What follows is a table of maximum shift of a host atom and gap between filled and empty levels for 12 tellurium vacancies in crystals that contain sulfur, computed with PBEsol in the unnamed plane-wave code.

| crystal | crystal structure | defect | max. shift of a host atom (Å) | gap between filled and empty levels (eV) |
|---|---|---|---|---|
| PtSnTeSe2S | – | Te vacancy, sheet, cell of 35 atoms | 0.267 | 0.5 |
| Sn3Te2S | P-3m1 | Te vacancy, cell of 23 atoms | 0.388 | 0.0 |
| Bi2Sb2Te5S | P1 | Te vacancy (site 1 of 5), cell of 29 atoms | 0.407 | 0.2 |
| Sn2TeS3 | R-3m | Te vacancy, cell of 23 atoms | 0.478 | 0.1 |
| Sb4Te2SeS3 | – | Te vacancy (6-fold site), sheet, cell of 19 atoms | 0.485 | 0.0 |
| MgZn3TeS3 | P3m1 | Te vacancy, cell of 31 atoms | 0.606 | 0.8 |
| Mg3Cd3Te2S4 | Pm | Te vacancy (site 1 of 2), cell of 47 atoms | 0.773 | 1.2 |
| Zn2CdTe2S | Cm | Te vacancy (next to 2 Cd and 2 Zn), cell of 35 atoms | 0.777 | 1.1 |
| MgZn5Te3S3 | Pm | Te vacancy (site 2 of 3), cell of 23 atoms | 0.808 | 1.1 |
| Hg4TeS3 | P-43m | Te vacancy, cell of 31 atoms | 0.873 | 0.4 |
| Mg2TeS | P3m1 | Te vacancy, cell of 35 atoms | 0.879 | 1.4 |
| Zn5Te2S3 | C2 | Te vacancy, cell of 39 atoms | 0.901 | 1.7 |

On the whole, the gap between filled and empty levels goes up with the maximum shift of a host atom: where the maximum shift of a host atom is larger, the gap between filled and empty levels is mostly larger too. An example that does not fit is the Te vacancy in Sb4Te2SeS3, whose maximum shift of a host atom of 0.485 Å is larger than the 0.267 Å of the Te vacancy in PtSnTeSe2S, while its gap between filled and empty levels, at 0.0 eV, is smaller than the 0.5 eV of the Te vacancy in PtSnTeSe2S.